## Mean nearest-neighbour distance, Fermi velocity, density of states near the Fermi level and density of crystals with the Heusler structure: calculated values

This table gives calculated values of the mean nearest-neighbour distance, Fermi velocity, density of states near the Fermi level and density for 8 crystals with the Heusler structure. The calculations used LDA and were carried out in SIESTA 5.4.2.

| crystal | mean nearest-neighbour distance (Å) | mean Fermi velocity (×10⁵ m/s) | DOS within 0.2 eV of the Fermi level (states/eV per atom) | density (g/cm³) |
|---|---|---|---|---|
| Mn2CrSi | 2.38 | 2.345 | 0.8 | 7.570 |
| AlGaCo2 | 2.43 | 2.920 | 0.6 | 8.068 |
| In2NiSn | 2.97 | 6.037 | 0.5 | 8.409 |
| MgNi2Sn | 2.61 | 6.632 | 0.5 | 7.868 |
| HfBe2Co | 2.43 | 4.495 | 0.4 | 9.647 |
| ZrInCu2 | 2.72 | 7.096 | 0.3 | 8.954 |
| MnAlRu2 | 2.54 | 3.221 | 0.3 | 9.352 |
| Ta2OsMo | 2.73 | 5.170 | 0.3 | 17.178 |

The largest mean nearest-neighbour distance in the table belongs to In2NiSn, with 2.97 Å. The smallest mean nearest-neighbour distance is that of Mn2CrSi, with 2.38 Å. As a rule, though with some deviations, the crystals whose mean nearest-neighbour distance is larger are also those whose Fermi velocity is higher.

A counterexample is provided by In2NiSn and ZrInCu2. With a mean nearest-neighbour distance of 2.97 Å, In2NiSn exceeds the 2.72 Å of ZrInCu2 in this respect, yet its Fermi velocity is lower: 6.037 ×10⁵ m/s, as opposed to 7.096 ×10⁵ m/s for ZrInCu2. The crystals ZrInCu2 and Ta2OsMo are almost equal in mean nearest-neighbour distance (2.72 Å and 2.73 Å) but distinctly different in Fermi velocity (7.096 ×10⁵ m/s and 5.170 ×10⁵ m/s).